Here we look at 9 crystals of space group I4/m that contain nitrogen. Their volume per atom and lattice parameter c were calculated with PBEsol, using VASP, and are collected in the table.

```
crystal  volume per atom (Å³)  c (Å)
Zr4HfN5                 11.71   4.54
ZrHf4N5                 11.42   4.51
Ta4N5                   11.04   4.26
TaNb4N5                 10.55   4.35
Nb4VN5                  10.16   4.32
ZrTi4N5                  9.87   4.30
HfTi4N5                  9.78   4.28
HfV4N5                   9.20   4.13
Ti4CrN5                  9.12   4.20
```

As a rule, the volume per atom and the lattice parameter c rise together here, although the rule need not hold for every pair. Not every pair follows this. Although Ta4N5 has a larger volume per atom than Nb4VN5 (11.04 Å³ against 10.16 Å³), its lattice parameter c is smaller (4.26 Å against 4.32 Å). The 3 crystals that contain titanium have a mean volume per atom of 9.59 Å³. The others have a mean of 10.68 Å³. Of the crystals in the table, Zr4HfN5 has the largest volume per atom, 11.71 Å³, and Ti4CrN5 the smallest, 9.12 Å³.